**The maximum shift of a host atom and density of states near the Fermi level of point defects in crystals that contain arsenic**

With PBEsol in VASP 6.6.1, the maximum shift of a host atom and density of states near the Fermi level were calculated for 9 point defects in crystals that contain arsenic. The results are listed in the table.

| crystal | crystal structure | defect | max. shift of a host atom (Å) | DOS within 0.4 eV of the Fermi level (states/eV per atom) |
|---|---|---|---|---|
| In3Sb2As | P-3m1 | H interstitial, cell of 25 atoms | 0.59 | 0.420 |
| Fe4SbAs | P4mm | As interstitial, cell of 25 atoms | 1.97 | 0.943 |
| Ta2AsP | Imm2 | P-on-As antisite, cell of 36 atoms | 0.05 | 0.191 |
| CdPd5As | P4/mmm | Cd-on-As antisite, cell of 28 atoms | 0.12 | 0.503 |
| SrAg4SbAs | R3m | Ag vacancy (6-fold site), cell of 27 atoms | 0.22 | 0.176 |
| MgSiAs2 | R-3m | Mg vacancy, cell of 51 atoms | 0.09 | 0.414 |
| LiCoAs | P4/nmm | As-on-Co antisite, cell of 24 atoms | 0.35 | 0.585 |
| BeGeAs2 | P3m1 | As-on-Ge antisite, cell of 36 atoms | 0.06 | 0.139 |
| Cu8Sb3As | P4mm | As-on-Sb antisite (site 3 of 3), cell of 24 atoms | 0.22 | 0.315 |

At the top of the range in maximum shift of a host atom stands the As interstitial in Fe4SbAs, with 1.97 Å. At the bottom stands the P-on-As antisite in Ta2AsP, with 0.05 Å. When the crystals are compared, a larger maximum shift of a host atom is usually matched by a higher density of states near the Fermi level. Against this tendency, the density of states near the Fermi level of the Ag vacancy in SrAg4SbAs (0.176 states/eV per atom) is lower than that of the Mg vacancy in MgSiAs2 (0.414 states/eV per atom), although the Ag vacancy in SrAg4SbAs has a larger maximum shift of a host atom (0.22 Å against 0.09 Å). The crystals that contain antimony number 4. A mean maximum shift of a host atom of 0.75 Å is found for them, against 0.13 Å for the rest.